**Calculated formation energy and lattice parameter a of crystals of space group I-42m that contain selenium**

For 13 crystals of space group I-42m that contain selenium, the table gives the formation energy and lattice parameter a as obtained from PET-MAD-S 1.6 calculations carried out with UPET.

```
crystal     formation energy (eV/atom)  a (Å)
HfZnCu2Se4                       −0.74  5.704
GaInTl2Se4                       −0.69  8.146
Cu2AgSbSe4                       −0.20  5.849
In4GeSb2Se                       −0.26  6.324
LiAlCd2Se4                       −1.02  6.006
CdCu2GeSe4                       −0.42  5.784
Mg2InAgSe4                       −0.99  6.051
Au3AsSe4                          0.10  5.927
MgZn3Se4                         −1.01  5.739
ZnCu2GeSe4                       −0.44  5.568
Cu2HgSnSe4                       −0.33  5.875
Zn2AlAgSe4                       −0.80  5.812
MgAg2GeSe4                       −0.53  5.788
```

No clear trend links the formation energy to the lattice parameter a among the entries listed.

We should keep in mind that such calculations do not show whether every one of these crystals can be made. Some are known only on paper.